## Table: elastic constant C33, Young's modulus and band gap for crystals that contain barium

All values below come from PBEsol calculations in the unnamed plane-wave code and give the elastic constant C33, Young's modulus and band gap of 15 crystals that contain barium.

\begin{tabular}{lrrrr}
\hline
crystal & structure & C33 (GPa) & Young's modulus (GPa) & band gap (eV) \\
\hline
Ba2SnPbO6 & P4/mmm & 249.0 & 198 & 0.00 \\
BaSnO2 & P4mm & 43.1 & 70 & 0.94 \\
Ba2ZrNbO6 & P4/mmm & 335.5 & 243 & 0.00 \\
Ba3HfTi2O9 & P-3m1 & 322.5 & 275 & 2.21 \\
BaBr2 & P-62m & 43.9 & 34 & 3.67 \\
Ba2FeHgS4 & P4/mmm & 52.2 & 33 & 0.00 \\
BaNaTi2O6 & P4/mmm & 320.5 & 249 & 0.00 \\
Ba2GaSbO6 & P4/mmm & 205.1 & 235 & 0.00 \\
BaMgAgGe2 & I-4m2 & 93.7 & 96 & 0.00 \\
Ba2ZrHfO6 & P4/mmm & 333.0 & 254 & 3.29 \\
Ba4Zr3SnO12 & P4/mmm & 315.7 & 243 & 2.85 \\
BaGe2PbO6 & P4/mmm & 280.1 & 281 & 0.00 \\
Ba3Y2O6 & I4/mmm & 138.4 & 96 & 2.68 \\
BaSrHfTiO6 & P4\_2/mmc & 340.2 & 272 & 2.42 \\
BaPd5 & P6/mmm & 227.3 & 131 & 0.00 \\
\hline
\end{tabular}

Across the table, elastic constants C33 and Young's moduli mostly rise together. Compare Ba2ZrNbO6 with BaGe2PbO6: the elastic constant C33 of Ba2ZrNbO6 is higher at 335.5 GPa (against 280.1 GPa), but its Young's modulus of 243 GPa is lower than the 281 GPa of BaGe2PbO6. PBEsol usually underestimates band gaps compared with measurement. Calculations like these leave open whether each crystal can actually be made. Some are purely hypothetical.